Listed below are 7 point defects in crystals that contain bismuth together with their maximum atomic spin moment and maximum gap near the Fermi level, each obtained from a PBEsol calculation in VASP 6.6.1. Note on method: the structures were relaxed with PBE ahead of, and independently of, the calculations reported here.

```
crystal       crystal structure                                                                    defect  max. spin moment of an atom (μB)  max. gap near the Fermi level (eV)
BiFeO3                      R3c                                              Fe vacancy, cell of 29 atoms                             3.729                                0.37
Li2NbBiO6                   R-3                                                Sn-doped, cell of 40 atoms                             0.080                                1.09
TaNb2BiO10                 Amm2                                                Hf-doped, cell of 28 atoms                             0.168                                1.09
Cs2BiSbO4                    C2                                                                     25% N                             0.256                                1.46
BiPO5                        Cc                                                Ge-doped, cell of 42 atoms                             0.171                                1.68
Ba2BiSbCl2O4               Amm2                               Cl vacancy (21-fold site), cell of 29 atoms                             0.039                                2.29
RbBiF6                      R-3  F interstitial, +2% biaxial strain in the (0001) plane, cell of 25 atoms                             0.450                                5.06
```

The maximum gap near the Fermi level and the maximum atomic spin moment do not appear to be related in any consistent way here.